**Films that contain tungsten: computed density of states near the Fermi level, mean nearest-neighbour distance, work function and surface energy**

For 11 films that contain tungsten, the density of states near the Fermi level, mean nearest-neighbour distance, work function and surface energy were calculated with PBEsol using GPAW, and the results are collected in the following table.

| crystal | crystal structure | film | DOS within 0.2 eV of the Fermi level (states/eV per atom) | mean nearest-neighbour distance (Å) | work function (eV) | surface energy (J/m²) |
|---|---|---|---|---|---|---|
| CoW2B2(100) | Immm | 9.5 Å | 0.47 | 2.05 | 4.8 | 4.2 |
| NbW2(10-10) | P-3m1 | 7.8 Å | 0.89 | 2.59 | 4.4 | 3.7 |
| VW(010) | Cmmm | 8.8 Å | 0.90 | 2.61 | 4.9 | 3.2 |
| CuW(100) | P4/nmm | 9.5 Å | 0.59 | 2.48 | 4.1 | 2.7 |
| WSi2(110) | I4/mmm | 9.1 Å | 0.48 | 2.52 | 4.4 | 2.5 |
| HfW(110) | CsCl type | 9.3 Å | 1.39 | 2.76 | 4.5 | 2.3 |
| WSiC2(11-20) | P3m1 | 4.6 Å | 0.43 | 1.87 | 4.5 | 2.2 |
| WN(11-20) | WC type | 10.0 Å | 0.47 | 2.13 | 4.5 | 2.1 |
| WGe2(110) | I4/mmm | 11.7 Å | 0.61 | 2.59 | 4.4 | 2.0 |
| WP2(010) | Cmc2_1 | 22.3 Å | 0.29 | 2.27 | 5.0 | 1.7 |
| Ga5W2(100) | P4/mbm | 9.1 Å | 0.49 | 2.60 | 4.5 | 1.7 |

Of all the entries, HfW(110) reaches the largest mean nearest-neighbour distance and WSiC2(11-20) the smallest mean nearest-neighbour distance, at 2.76 Å and 1.87 Å respectively. A tendency can be seen for the density of states near the Fermi level to be higher in crystals whose mean nearest-neighbour distance is larger. An exception to the tendency is found in WP2(010) and CoW2B2(100), where the mean nearest-neighbour distance is larger for WP2(010) (2.27 Å versus 2.05 Å) while the density of states near the Fermi level of WP2(010) is lower (0.29 states/eV per atom versus 0.47 states/eV per atom).